Calculated Debye temperature and lattice parameter a for crystals with the bcc structure

Below you will find 8 crystals with the bcc structure. Their Debye temperature and lattice parameter a were calculated with PET-MAD-S 1.6, and UPET was the program used.

```
crystal	elastic Debye temperature (K)	a (Å)
Ba	110.97	5.01
Nb	124.43	3.32
Sb	158.98	3.77
Ta	187.88	3.31
V	281.67	3.00
W	337.42	3.17
Mo	419.31	3.16
Cr	588.48	2.84
```

Looking down the column, Cr has the highest Debye temperature in the table (588.48 K), while Ba has the lowest (110.97 K). One trend stands out: when the Debye temperature is higher, the lattice parameter a is in most cases smaller. Exceptions do occur, such as Sb compared with Nb. With 158.98 K against 124.43 K, Sb has the higher Debye temperature, but its lattice parameter a (3.77 Å) is larger than that of Nb (3.32 Å).